## Computed lattice parameter a and density for crystals of space group Imma that contain oxygen

For this table we took 13 crystals of space group Imma that contain oxygen and ran CHGNet 0.3.0 calculations in the chgnet package to get their lattice parameter a and density. The mean atomic mass in the table was not a calculated result. It followed directly from the formula.

```
crystal,mean atomic mass (u),a (Å),density (g/cm³)
TiHgO3,59.3,5.59,8.394
CaBi2O4,74.6,6.98,7.153
Y2BiSbO7,56.4,7.47,6.632
Co2RuO4,40.4,5.65,6.404
SrRuO3,47.3,5.58,6.260
CdTiO3,41.7,5.56,6.028
ZnFeNiO4,34.8,5.87,5.412
TiZnO3,32.2,5.50,5.117
SrTiO3,36.7,5.57,4.972
TiMnO3,30.2,5.47,4.649
NiCuO4,31.0,5.60,4.571
MgTiO3,24.0,5.46,3.827
SiO2,20.0,5.28,1.749
```

For lattice parameter a, the range ran from 5.28 Å for SiO2 up to 7.47 Å for Y2BiSbO7. When we lined up lattice parameter a against density, the crystals with a larger lattice parameter a mostly had a higher density too, though not in every case.

Take NiCuO4 and CdTiO3. NiCuO4 had a larger lattice parameter a (5.60 Å vs. 5.56 Å) but a lower density (4.571 g/cm³ vs. 6.028 g/cm³), which went against the trend. ZnFeNiO4 and TiHgO3 broke the pattern too: ZnFeNiO4 had the larger lattice parameter a, 5.87 Å against 5.59 Å, yet its density was lower, 5.412 g/cm³ against 8.394 g/cm³. For TiHgO3 and SrTiO3 the lattice parameter a was practically the same (5.59 Å and 5.57 Å), while the density was not, with 8.394 g/cm³ for TiHgO3 and 4.972 g/cm³ for SrTiO3.